The table lists the mean nearest-neighbour distance, density of states near the Fermi level and band gap of 7 sheets that contain bromine. All values were calculated with rVV10 in the unnamed plane-wave code.

```
crystal	form	mean nearest-neighbour distance (Å)	DOS within 0.2 eV of the Fermi level (states/eV per atom)	band gap (eV)
CoSBr	single layer	2.32	0.312	0.00
GaNiS2Br2	2 layers	2.40	0.438	0.00
CrCuBr4	2 layers	2.56	0.507	0.00
CdFeBr4	2 layers	2.69	0.575	0.00
MnFePBr	single layer	2.35	0.736	0.00
FeBr2	single layer	2.64	0.986	0.00
YBr	2 layers	2.94	1.371	0.00
```

There is a clear tendency here. Where the mean nearest-neighbour distance is larger, the density of states near the Fermi level is usually higher too. Compare CrCuBr4 and MnFePBr. The mean nearest-neighbour distance is 2.56 Å for CrCuBr4 and 2.35 Å for MnFePBr, so CrCuBr4 has the larger mean nearest-neighbour distance. Still, its density of states near the Fermi level of 0.507 states/eV per atom is lower than the 0.736 states/eV per atom of MnFePBr. By mean nearest-neighbour distance, YBr comes out on top with 2.94 Å and CoSBr at the bottom with 2.32 Å.